**Crystals of space group Pmm2, density of states near the Fermi level and maximum atomic spin moment from calculation**

We report calculated density of states near the Fermi level and maximum atomic spin moment for 8 crystals of space group Pmm2. Calculations used r2SCAN+rVV10 in VASP 6.6.1. Input structures were relaxed with PBEsol in a separate step.

| crystal | DOS within 0.2 eV of the Fermi level (states/eV per atom) | max. spin moment of an atom (μB) |
|---|---|---|
| CoNiSi2 | 0.239 | 0.5 |
| NiPd2Pt | 1.047 | 1.0 |
| Co3Cu3Sn2 | 0.601 | 1.6 |
| CoCu2Ag | 0.864 | 1.8 |
| CoCu5AgPt | 0.346 | 1.8 |
| CoNiPd2 | 0.790 | 2.1 |
| Fe2Co2Ni3Pd | 0.566 | 3.2 |
| MnFeCoNi | 0.730 | 3.3 |

MnFeCoNi has the largest maximum atomic spin moment in the table (3.3 μB), and CoNiSi2 has the smallest maximum atomic spin moment (0.5 μB). The data give no consistent trend linking maximum atomic spin moment to density of states near the Fermi level.